## Calculated minimum direct gap, electron affinity and ionisation energy for films that contain antimony

This entry collects minimum direct gap, electron affinity and ionisation energy for 7 films that contain antimony. None of the values is measured: I calculated all of them in GPAW with PBE0@PBE. The structures used here had been relaxed beforehand with PBE, not with the method of the calculations themselves.

| crystal | crystal structure | film | minimum direct gap (eV) | electron affinity (eV) | ionisation energy (eV) |
|---|---|---|---|---|---|
| Ga5Sb3P2(110) | – | 11 Å, P at the surface | 1.3 | 4.102 | 5.40 |
| K2Sn2SbAs(11-20) | P3m1 | 6.5 Å | 1.4 | 2.469 | 3.88 |
| GaSb(110) | – | 11 Å, Sb at the surface | 1.8 | 3.501 | 5.14 |
| InAlSb2(11-20) | R3m | 9.1 Å | 2.1 | 3.374 | 5.36 |
| Al2GaSb3(11-20) | P3m1 | 4.4 Å | 2.6 | 3.154 | 5.71 |
| Li3Sb(0001) | P6_3/mmc | 12.5 Å | 2.7 | 1.818 | 3.80 |
| NaSbO3(10-11) | R-3 | 9.0 Å | 4.3 | 3.761 | 8.04 |

No crystal here exceeds the electron affinity of Ga5Sb3P2(110), which is 4.102 eV, and none falls below that of Li3Sb(0001), which is 1.818 eV. Where one crystal has a larger electron affinity than another, its ionisation energy is usually higher too. The ionisation energy of GaSb(110) is lower than that of Al2GaSb3(11-20) (5.14 eV against 5.71 eV), even though GaSb(110) has the larger electron affinity (3.501 eV against 3.154 eV). A mean electron affinity of 3.586 eV for the 3 crystals that contain gallium stands against a mean of 2.856 eV for all others.